The following table gives the densities of states near the Fermi level for 9 crystals that contain ruthenium. These values come from LDA calculations carried out in Quantum ESPRESSO. All structures used here were relaxed beforehand with PBEsol. The column of mean atomic mass is determined by the formula, not by the calculations.

| crystal | DOS within 0.2 eV of the Fermi level (states/eV per atom) | mean atomic mass (u) |
|---|---|---|
| NbRuO4 (Cmmm) | 0.7 | 43.0 |
| BaSrRu2O6 (Amm2) | 0.6 | 52.3 |
| RuMoCN (P-6m2) | 0.7 | 55.8 |
| Ni3RuGe4 (Pm) | 0.3 | 71.0 |
| Cu3Ru (C2/m) | 0.5 | 72.9 |
| Co4NiRu3 (Amm2) | 1.2 | 74.7 |
| TiRu2Mo (P4/mmm) | 0.8 | 86.5 |
| Ru3As (Pm-3n) | 1.7 | 94.5 |
| Ni3Pd2PtRu2 (Pmm2) | 1.6 | 98.3 |

- The mean atomic mass mostly increases together with the density of states near the Fermi level.
- The trend does not hold for NbRuO4 and Ni3RuGe4. Although the density of states near the Fermi level of NbRuO4 is higher (0.7 states/eV per atom compared with 0.3 states/eV per atom), its mean atomic mass is lower, at 43.0 u against 71.0 u.
- The highest density of states near the Fermi level in the set belongs to Ru3As, at 1.7 states/eV per atom, while Ni3RuGe4 has the lowest density of states near the Fermi level, at 0.3 states/eV per atom.